**Films that contain tin: work function and surface energy**

The table below lists the work function and surface energy of 12 films that contain tin, all calculated with PBEsol in GPAW.

```
crystal            crystal structure    film  work function (eV)  surface energy (J/m²)
GeSnSb2Te5(010)                   Cm   9.1 Å                4.51                  0.274
AlSnBrN2(100)                  I-4m2   3.7 Å                5.05                  0.372
InSn(010)                       C2/m   9.9 Å                4.00                  0.474
SnPb2Te2Se(10-10)              P-3m1   3.8 Å                4.08                  0.553
AuSn3(110)                    P4/mmm   4.2 Å                4.69                  0.590
CuAuSn(001)                   I4/mmm   6.4 Å                4.48                  0.763
CoSn2(101)                    I4/mcm   8.2 Å                4.38                  0.942
Cu2AgSn(100)                    Pmmn   4.4 Å                4.61                  0.955
PdPt2Sn6(10-10)                P-3m1   3.9 Å                4.53                  0.980
Li7Sn2(110)                     Cmmm  11.9 Å                3.78                  1.092
IrSn2(110)                  fluorite   9.0 Å                4.61                  1.142
TiCo2Sn(110)                 Heusler   4.2 Å                4.20                  1.749
```

There is no obvious link between work function and surface energy among these crystals.